Crystals that contain calcium: formation energy, band gap and effective hole mass

Calculations with PBE in CP2K were carried out for 11 crystals that contain calcium, and the resulting formation energy, band gap and effective hole mass are tabulated below. Values of the mean atomic mass derive from the formula rather than from the calculations.

| crystal | structure | formation energy (eV/atom) | mean atomic mass (u) | band gap (eV) | hole mass (mₑ) |
|---|---|---|---|---|---|
| CaZnAsI | R3m | -0.9954 | 77 | 1.1 | 0.2 |
| Ca2TeO | R-3m | -1.9633 | 56 | 0.6 | 0.3 |
| CaZnCdS3 | P3m1 | -1.0873 | 52 | 1.5 | 0.7 |
| Ca4Zr4S11O | P1 | -1.8887 | 45 | 1.4 | 0.7 |
| BaCaYAsO6 | F-43m | -2.4999 | 44 | 3.4 | 1.4 |
| CaMg2CdS4 | Cm | -1.3046 | 41 | 2.3 | 1.6 |
| Ba3CaH8 | Pm-3m | -0.4575 | 38 | 0.5 | 0.4 |
| CaZn2O3 | P3m1 | -1.8158 | 36 | 1.1 | 1.1 |
| CaZnO2 | P-6m2 | -2.0028 | 34 | 0.7 | 1.2 |
| Ca2TiGeO6 | P4/mmm | -2.5964 | 30 | 1.8 | 1.1 |
| Ca3P2O8 | R-3m | -2.7892 | 24 | 5.4 | 2.1 |

Where the effective hole mass is larger, the band gap is usually larger too. An exception is CaZnO2: its effective hole mass is larger than that of CaZnCdS3 (1.2 mₑ against 0.7 mₑ), yet its band gap is smaller (0.7 eV against 1.5 eV). Ca3P2O8 has the largest band gap of the table, 5.4 eV, and Ba3CaH8 the smallest, 0.5 eV.

Calculations with PBE usually underestimate band gaps compared with measurement. The calculations do not indicate whether each crystal can be made, and some of those listed exist only on paper.